Data on electron affinity, band gap and surface energy for films with (110) faces

This table contains calculated electron affinity, band gap and surface energy for 6 films with (110) faces. Method: PBE+D3. Program: SIESTA 5.4.2.

```
crystal     crystal structure    film  electron affinity (eV)  band gap (eV)  surface energy (J/m²)
H4BrN(110)              P-43m   5.6 Å                     1.5          4.146                  0.302
AlN(110)          zinc blende   7.7 Å                     3.2          2.365                  2.764
InSb(110)         zinc blende   9.4 Å                     3.6          0.796                  0.525
ZnSe(110)         zinc blende  15.9 Å                     4.1          1.748                  0.596
CdS(110)          zinc blende  12.4 Å                     4.2          1.683                  0.616
CdO(110)          zinc blende  10.9 Å                     5.0          0.559                  1.098
```

H4BrN(110) has the smallest electron affinity in the table, at 1.5 eV. The largest electron affinity, 5.0 eV, is found for CdO(110). A larger electron affinity mostly goes with a smaller band gap in this set. Against the trend, ZnSe(110), although its electron affinity (4.1 eV) is larger than that of InSb(110) (3.6 eV), has a band gap of 1.748 eV, which is larger than the 0.796 eV of InSb(110).